Calculated estimated Vickers hardness and elastic constant C44 of crystals that contain arsenic

The table lists the estimated Vickers hardness and elastic constant C44 of 9 crystals that contain arsenic, all calculated with WC in SIESTA 5.4.2.

<table>
<tr><th>crystal</th><th>estimated Vickers hardness (GPa)</th><th>C44 (GPa)</th></tr>
<tr><td>BAs (zinc blende)</td><td>17.85</td><td>136.49</td></tr>
<tr><td>B2SbAs (P3m1)</td><td>14.94</td><td>81.45</td></tr>
<tr><td>Ga2AsP (P3m1)</td><td>7.03</td><td>38.29</td></tr>
<tr><td>Al2AsP (R3m)</td><td>6.36</td><td>37.10</td></tr>
<tr><td>GaAs (zinc blende)</td><td>6.31</td><td>53.25</td></tr>
<tr><td>AlInAs2 (I-42d)</td><td>4.95</td><td>43.18</td></tr>
<tr><td>Ga2SbAs (P3m1)</td><td>4.91</td><td>26.58</td></tr>
<tr><td>Al2SbAs (P3m1)</td><td>4.84</td><td>25.76</td></tr>
<tr><td>In2AsP (P3m1)</td><td>4.30</td><td>23.10</td></tr>
</table>

The highest estimated Vickers hardness belongs to BAs (17.85 GPa), the lowest estimated Vickers hardness to In2AsP (4.30 GPa). Crystals with a higher elastic constant C44 mostly have a higher estimated Vickers hardness as well. Compare GaAs with Ga2AsP: a higher elastic constant C44 for GaAs (53.25 GPa against 38.29 GPa) comes with a lower estimated Vickers hardness (6.31 GPa against 7.03 GPa). Along B2SbAs 14.94 GPa, Al2SbAs 4.84 GPa, Ga2SbAs 4.91 GPa, where a single element moves down its group, the estimated Vickers hardness follows no monotonic course.